## Single layers that contain tellurium: work function and density of states near the Fermi level

The table lists work function and density of states near the Fermi level for 7 single layers that contain tellurium, calculated with PBE in Quantum ESPRESSO. The structures used here were relaxed with PBEsol in advance.

<table>
<tr><th>crystal</th><th>work function (eV)</th><th>DOS within 0.2 eV of the Fermi level (states/eV per atom)</th></tr>
<tr><td>SnTeSe</td><td>5.22</td><td>0.59</td></tr>
<tr><td>TaMoTe4</td><td>4.88</td><td>0.70</td></tr>
<tr><td>CrPbTe3</td><td>4.78</td><td>0.43</td></tr>
<tr><td>HfVTe4</td><td>4.75</td><td>0.76</td></tr>
<tr><td>TiVTe4</td><td>4.67</td><td>0.56</td></tr>
<tr><td>ReMoTe4</td><td>4.36</td><td>0.36</td></tr>
<tr><td>ReTeSe</td><td>4.03</td><td>0.29</td></tr>
</table>

Density of states near the Fermi level ranges from 0.29 states/eV per atom for ReTeSe to 0.76 states/eV per atom for HfVTe4. As work function rises, density of states near the Fermi level mostly rises too. Against this tendency, the work function of SnTeSe exceeds that of HfVTe4 (5.22 eV against 4.75 eV), while its density of states near the Fermi level is lower: 0.59 states/eV per atom against 0.76 states/eV per atom.